Crystals that contain cadmium: density, band gap and mean nearest-neighbour distance

We calculate the density, band gap and mean nearest-neighbour distance of 13 crystals that contain cadmium with PBEsol, using the unnamed code, and collect the results in the table below. The mean atomic mass follows from the formula alone and is not a result of the calculations.

| crystal | structure | density (g/cm³) | band gap (eV) | mean nearest-neighbour distance (Å) | mean atomic mass (u) |
|---|---|---|---|---|---|
| Ca2CdO3 | P-3m1 | 5.0 | 2.44 | 2.358 | 40.1 |
| Ca3CdO4 | P4/mmm | 4.6 | 1.83 | 2.348 | 37.1 |
| Mg5Cd2O7 | C2/m | 5.2 | 1.59 | 2.095 | 32.7 |
| MgCdTe2 | P3m1 | 4.8 | 1.29 | 2.795 | 98.0 |
| Zn2CdSe3 | P3m1 | 5.5 | 0.74 | 2.470 | 80.0 |
| Ce2CdSnO6 | R3 | 6.8 | 0.69 | 2.252 | 60.7 |
| Cd2TeSe | Cm | 5.8 | 0.32 | 2.691 | 107.8 |
| CdCu2SnTeS3 | Cm | 5.3 | 0.00 | 2.369 | 72.7 |
| HgCdTe2 | P-4m2 | 6.9 | 0.00 | 2.813 | 142.1 |
| LaYCd4Co4As4 | Pm | 8.1 | 0.00 | 2.524 | 86.6 |
| SrCd2O3 | Cmmm | 6.3 | 0.00 | 2.221 | 60.1 |
| Cd3BN3 | P4/mmm | 7.0 | 0.00 | 1.889 | 55.7 |
| CdSe | P6_222 | 6.4 | 0.00 | 2.658 | 95.7 |

- A larger band gap largely goes together with a lower density, though not for every pair of crystals.
- Ce2CdSnO6 departs from this trend: its band gap is larger than that of CdCu2SnTeS3 (0.69 eV against 0.00 eV), yet its density is higher (6.8 g/cm³ against 5.3 g/cm³).
- Averaged over the 5 crystals that contain oxygen, the band gap is 1.31 eV, compared with 0.29 eV for the rest.